A comparison of Grüneisen parameter, transverse speed of sound, lattice parameter a and Poisson's ratio in crystals of space group Pm-3m that contain carbon

In the following table, 11 crystals of space group Pm-3m that contain carbon are compared by their Grüneisen parameter, transverse speed of sound, lattice parameter a and Poisson's ratio. These values come from calculations with PBEsol in VASP 6.6.1.

```
crystal  Grüneisen parameter at 300 K  transverse speed of sound (km/s)   a (Å)  Poisson's ratio
Y3TlC                           1.254                               3.1  4.8603           0.1817
Zr3TaC4                         1.806                               4.7  4.6056           0.2076
Ti3TaC4                         1.657                               5.2  4.3384           0.2139
HfTi3C4                         1.630                               5.0  4.3874           0.2110
Ti3CdC                          1.281                               4.2  4.1920           0.2197
TiTa3C4                         1.778                               4.3  4.4119           0.2146
Hf3TaC4                         1.756                               4.0  4.5578           0.1950
Sc3SnC                          1.337                               4.2  4.4844           0.1838
Y3PbC                           1.333                               3.0  4.8558           0.1990
Lu3InC                          1.231                               2.8  4.7196           0.1725
Lu3PbC                          1.375                               2.4  4.7183           0.1950
```

Crystals with a larger lattice parameter a mostly have a lower Poisson's ratio, although this is a tendency and not a strict rule. Y3PbC departs from this tendency: its lattice parameter a is larger than that of Sc3SnC (4.8558 Å against 4.4844 Å), yet its Poisson's ratio is higher (0.1990 against 0.1838). A mean Poisson's ratio of 0.2148 is found for the 4 crystals that contain titanium, while the other crystals have a mean of 0.1907.